The following table gives calculated values of density of states near the Fermi level and defect formation energy for 15 point defects in crystals that contain cobalt. All calculations used PBEsol and were run in VASP 6.6.1.

| crystal | crystal structure | defect | DOS within 0.4 eV of the Fermi level (states/eV per atom) | defect formation energy (eV) |
|---|---|---|---|---|
| NbCo2 | cubic Laves | Nb vacancy, cell of 23 atoms | 1.4 | 1.897 |
| Mn2Fe2Co | I4mm | Mn vacancy (next to 8 Fe), cell of 24 atoms | 1.3 | 2.324 |
| HfCo2 | cubic Laves | H interstitial, cell of 25 atoms | 1.2 | 0.088 |
| CoAg | R-3m | Co-on-Ag antisite, cell of 32 atoms | 1.2 | 0.771 |
| Co3CuN | Pm-3m | Cu vacancy, cell of 34 atoms | 1.1 | 1.411 |
| Co2Pd | Immm | Co-on-Pd antisite, cell of 27 atoms | 1.1 | 0.210 |
| AlCoNiCu | I-4m2 | Co-on-Al antisite, cell of 32 atoms | 1.1 | 1.254 |
| Hf2CoCu | P4/mmm | Hf-on-Co antisite, cell of 32 atoms | 1.0 | 2.249 |
| TaCo6W | P-6m2 | Ta-on-Co antisite (site 2 of 2), cell of 24 atoms | 0.9 | 1.587 |
| CoMo15 | Pm-3m | Mo vacancy (site 2 of 4), cell of 31 atoms | 0.9 | 3.066 |
| Al2Co | CdI2 type | Al-on-Co antisite, cell of 27 atoms | 0.6 | -0.239 |
| Al4CoCu | P4/mmm | Al-on-Cu antisite, cell of 24 atoms | 0.4 | 1.086 |
| CoSbS | Pmn2_1 | S-on-Sb antisite, cell of 24 atoms | 0.3 | 0.248 |
| Co3NiSi8 | Cmmm | Si-on-Co antisite (site 2 of 2), cell of 24 atoms | 0.2 | 3.031 |
| CoNiSi4 | P4/mmm | Co vacancy, −1% biaxial strain in the (001) plane, cell of 23 atoms | 0.2 | 3.204 |

Although the defect formation energy of the Mo vacancy in CoMo15 (3.066 eV) nearly equals that of the Si-on-Co antisite in Co3NiSi8 (3.031 eV), the density of states near the Fermi level differs clearly, 0.9 states/eV per atom for the Mo vacancy in CoMo15 and 0.2 states/eV per atom for the Si-on-Co antisite in Co3NiSi8. The defect formation energy and the density of states near the Fermi level show no clear relation in this table. All defects are taken as neutral. Their energies are given for exchange of atoms with the pure elements.